## Table of distance to the site's neighbours and change in volume per atom: point defects in crystals that contain oxygen

Below are distance to the site's neighbours and change in volume per atom for 17 point defects in crystals that contain oxygen. The values come from MACE-MPA-0+D3(BJ) calculations run in MACE.

```
crystal     crystal structure                                                             defect  mean distance to neighbours (Å)  change in volume (%)
ScGaO3                    R3c                                         Si-doped, cell of 40 atoms                             1.84                  -1.8
MgZn4O5                   R3m                                                           6.25% Al                             1.80                  -0.7
Zn2In2CdO6                R3m                                                             25% Ga                             1.97                  -0.5
NbCuO3                   R-3c                                         Mo-doped, cell of 40 atoms                             2.08                   0.0
Sr2HfTiO6                I4/m                                                            8.33% N                             1.99                   0.6
ScAlO3                    R3c                                                             25% Co                             1.95                   1.4
LiAlO2               P4_12_12                                                           12.5% Zn                             2.03                   1.8
SiO2                 P4_2/mnm                                         Ga-doped, cell of 24 atoms                             1.92                   2.7
Al2O3                    R-3c                                                           2.38% Br                             2.28                   3.2
ZnO               zinc blende                                         As-doped, cell of 32 atoms                             2.31                   3.5
MgZnO2                 P4/mmm  Bi-doped, +3% biaxial strain in the (001) plane, cell of 32 atoms                             2.33                   3.7
TiO2                     Pbcn                                         Bi-doped, cell of 24 atoms                             2.21                   5.2
MgAl2O4                   R3m                                                             25% Ge                             2.06                   5.7
Mg2ZnCdO4                Cmmm                       25% F, −2% biaxial strain in the (110) plane                             2.27                   8.1
SrTiO3       cubic perovskite                                                             25% Bi                             2.14                   8.5
CaGe2O5                   P-1                                                             10% Se                             2.42                   9.0
Mg2CdO3                  C2/m                                                            16.7% P                             2.65                  24.7
```

Of all entries, Mg2CdO3 with 16.7% P shows the largest change in volume per atom (24.7 %) and Si-doped ScGaO3 the smallest (-1.8 %). Crystals with a larger distance to the site's neighbours mostly have a larger change in volume per atom as well. The tendency does not always hold. For Mo-doped NbCuO3, the distance to the site's neighbours is larger than for Ga-doped SiO2 (2.08 Å against 1.92 Å), and still its change in volume per atom is smaller (0.0 % against 2.7 %). Averaged over the 3 crystals that contain cadmium, the change in volume per atom comes to 10.8 %. Over the others it comes to 3.1 %.